### Elemental crystals and their Debye temperature and longitudinal speed of sound

The table below lists Debye temperature and longitudinal speed of sound for 13 elemental crystals. All values are calculated, using GFN1-xTB in tblite.

| crystal | structure | elastic Debye temperature (K) | longitudinal speed of sound (km/s) |
|---|---|---|---|
| Ge | I4/mmm | 269.26 | 4.6 |
| Ge | Ia-3 | 294.49 | 4.5 |
| Ge | Cmcm | 264.82 | 4.5 |
| Ir | hcp | 246.29 | 3.8 |
| Ge | I4_1/amd | 293.12 | 4.8 |
| Ru | hcp | 478.41 | 5.9 |
| Ti | fcc | 473.47 | 7.3 |
| Ge | Pm-3m | 269.20 | 4.8 |
| C | P6_3/mmc | 2205.88 | 18.4 |
| Rh | hcp | 251.73 | 4.5 |
| Ge | R-3 | 294.97 | 4.4 |
| C | I4/mmm | 2040.37 | 17.7 |
| Ru | fcc | 484.86 | 5.9 |

The Debye temperature ranges from 246.29 K for Ir to 2205.88 K for C (P6_3/mmc). There is a rough trend. A higher Debye temperature mostly comes with a higher longitudinal speed of sound. Compare Ge (R-3) with Ge (Pm-3m). Ge (R-3) has a higher Debye temperature (294.97 K against 269.20 K). Its longitudinal speed of sound, though, is lower: 4.4 km/s against 4.8 km/s. The mean Debye temperature is 280.98 K for the 6 crystals that contain germanium. For all others it is 883.00 K.